Calculations with r2SCAN in the unnamed plane-wave code provide the ionisation energy, electron affinity and mean nearest-neighbour distance of the 20 films that contain oxygen compiled below.

```
crystal         crystal structure    film  ionisation energy (eV)  electron affinity (eV)  mean nearest-neighbour distance (Å)
Ba2PdO3(100)                 Immm   3.9 Å                   1.704                     0.9                               2.1978
K2O(110)             antifluorite   4.5 Å                   2.266                     1.1                               2.5603
Li2O(010)                    Pnma   7.7 Å                   4.053                     1.0                               1.8699
MgVO3(110)                   Cmcm  14.0 Å                   4.470                     3.1                               1.7934
MgZnO2(110)                P4/mmm   8.5 Å                   4.620                     2.7                               2.1063
ThSeO(100)                 P4/nmm   6.0 Å                   4.918                     2.5                               2.5194
CaSnO3(10-11)                 R-3  18.2 Å                   5.223                     2.5                               2.0802
Li2ScInO4(100)              I-4m2   4.2 Å                   5.475                     2.5                               2.0968
Al2In2S5O(100)                 C2  18.1 Å                   5.920                     4.6                               2.2253
SrW2O6(010)                  C2/m  17.6 Å                   6.231                     4.6                               1.9410
In2O3(0001)                  R-3c  14.8 Å                   6.428                     4.6                               2.0927
TiO2(001)                I4_1/amd  14.3 Å                   6.463                     4.7                               1.9316
GaInO3(001)                  C2/m  11.8 Å                   6.759                     5.7                               1.8887
TiZnO3(10-11)                 R-3  12.5 Å                   6.950                     3.7                               1.8696
WO3(11-20)                 P6/mmm  12.4 Å                   7.321                     6.3                               1.8955
AlGaO3(010)                    Cc  11.2 Å                   7.390                     3.7                               1.7281
HfO2(100)                  P2_1/c  10.0 Å                   7.545                     3.3                               2.0295
HgSO4(100)                 Pmn2_1  16.4 Å                   7.844                     5.9                               1.6099
TiSiO4(100)                  Cmmm  12.6 Å                   7.898                     6.3                               1.7748
GeO2(110)                  rutile  15.7 Å                   8.150                     6.0                               1.8506
```

For the majority of entries, a higher ionisation energy is accompanied by a larger electron affinity. Comparing HfO2(100) with TiO2(001) gives a counterexample. The ionisation energy of HfO2(100) (7.545 eV) exceeds that of TiO2(001) (6.463 eV), while the electron affinity of HfO2(100) (3.3 eV) is smaller than that of TiO2(001) (4.7 eV).

WO3(11-20) and AlGaO3(010) have nearly the same ionisation energy (7.321 eV and 7.390 eV), but their electron affinity differs clearly: 6.3 eV against 3.7 eV. With 8.150 eV, GeO2(110) shows the highest ionisation energy of the crystals listed, whereas Ba2PdO3(100) shows the lowest ionisation energy, 1.704 eV.